## Formation energy and density for crystals of space group Cm that contain nitrogen

The table lists the formation energy and density of 17 crystals of space group Cm that contain nitrogen, calculated with r2SCAN in the unnamed code.

```
crystal	formation energy (eV/atom)	density (g/cm³)
CuAg2Se2C3SN3	0.243	3.41
In8PN7	-0.054	6.52
AlIn3P2N2	-0.203	5.05
GaB3P2N2	-0.209	3.60
Ga2AsN	-0.349	5.85
WMoN2	-0.400	12.66
AlGaIn4N6	-0.402	6.39
YInB2N4	-0.567	4.70
AlGa3PN3	-0.588	4.89
YGa3N4	-0.765	5.66
Y3Ga2InN6	-0.934	6.57
Zr2NbCN2	-1.090	6.81
NbVN2	-1.285	7.32
Ta3Nb4VN8	-1.317	10.58
ZrHfTi2MoN5	-1.592	8.28
ZrHfTi3MoN6	-1.644	7.87
Hf2Ti3VN6	-1.785	8.63
```

The highest formation energy in the table belongs to CuAg2Se2C3SN3 (0.243 eV/atom), the lowest to Hf2Ti3VN6 (−1.785 eV/atom). Sorting by formation energy roughly reverses the order by density: a higher formation energy mostly goes with a lower density. An exception appears with In8PN7, whose formation energy of −0.054 eV/atom exceeds that of YInB2N4 (−0.567 eV/atom). Its density, 6.52 g/cm³, is nevertheless higher than that of YInB2N4, 4.70 g/cm³. Averaged over the 3 crystals that contain hafnium, the formation energy is −1.674 eV/atom. For the rest it is −0.566 eV/atom. WMoN2 and AlGaIn4N6 have nearly the same formation energy (−0.400 eV/atom and −0.402 eV/atom) but clearly different densities (12.66 g/cm³ and 6.39 g/cm³).